What follows is a table of 10 crystals that contain copper together with their volume per atom and density. The values are not measured but calculated, using RPBE as implemented in VASP 6.6.1. The mean atomic mass in the table is not a result of the calculations but follows directly from the chemical formula.

| crystal | structure | volume per atom (Å³) | mean atomic mass (u) | density (g/cm³) |
|---|---|---|---|---|
| NiCuSn2 | Pnnm | 18.80 | 90 | 7.94 |
| Sr2CuWS6 | Fm-3m | 22.48 | 61 | 4.54 |
| Cu2Te | C2/c | 26.13 | 85 | 5.40 |
| CuW3 | Fm-3m | 15.38 | 154 | 16.61 |
| Cu2Te | antifluorite | 20.38 | 85 | 6.92 |
| CdCuS2 | P-4m2 | 22.54 | 60 | 4.42 |
| Co3Cu | Cu3Au type | 11.54 | 60 | 8.65 |
| CuAgSn2 | Pnnm | 22.40 | 102 | 7.58 |
| Cu2Te | I4_1/amd | 22.00 | 85 | 6.41 |
| CoCu3 | Cu3Au type | 12.21 | 62 | 8.49 |

Among these crystals the density is highest for CuW3, at 16.61 g/cm³, and lowest for CdCuS2, at 4.42 g/cm³. The density broadly moves against the volume per atom, so that crystals whose volume per atom is larger tend to have a density that is lower. A departure from this tendency is seen for Cu2Te (C2/c) and Sr2CuWS6. Of the two, Cu2Te (C2/c) has the larger volume per atom, 26.13 Å³ compared with 22.48 Å³, whereas its density, 5.40 g/cm³, is higher than the 4.54 g/cm³ of Sr2CuWS6. The greater density of Cu2Te (C2/c) may seem surprising, given that its atoms occupy more room than those of Sr2CuWS6. The explanation lies wholly in the mean atomic mass, which is 85 u for Cu2Te (C2/c) and only 61 u for Sr2CuWS6, and density is simply this mass divided by the volume per atom.